Using SevenNet with SevenNet-0, we computed the change in volume per atom and distance to the site's neighbours of 10 point defects in crystals that contain tantalum. The table summarizes the results.

\begin{tabular}{lrrrr}
\hline
crystal & crystal structure & defect & change in volume (\%) & mean distance to neighbours (Å) \\
\hline
TiTa3Si8 & C222 & 12.5\% As & 1.365 & 2.752 \\
TaNbCr4 & F-43m & Zr-doped, cell of 24 atoms & 1.143 & 2.956 \\
Ta2O5 & Pmmn & 5\% F & 0.985 & 2.112 \\
TaNbO5 & Pmm2 & 5\% N & 0.771 & 2.059 \\
Ta3NbO10 & Pm & 10\% N & 0.597 & 1.922 \\
TaNb3Co8 & R3m & 12.5\% Fe & 0.439 & 2.369 \\
Hf2Ta3NbC6 & Pm & O-doped, cell of 24 atoms & 0.393 & 2.373 \\
TiTaAl2 & P4/mmm & Zn-doped, cell of 32 atoms & -0.447 & 2.839 \\
TaCo4Mo & F-43m & V-doped, cell of 24 atoms & -0.815 & 2.783 \\
TaSiC2 & P3m1 & 11.1\% V & -1.341 & 1.964 \\
\hline
\end{tabular}

Comparing distance to the site's neighbours with change in volume per atom across the table reveals no clear pattern. For TiTa3Si8 with 12.5% As and V-doped TaCo4Mo, the distance to the site's neighbours barely differs (2.752 Å, 2.783 Å), while the change in volume per atom does (1.365 %, −0.815 %). The largest change in volume per atom in the table belongs to TiTa3Si8 with 12.5% As (1.365 %), the smallest to TaSiC2 with 11.1% V (−1.341 %).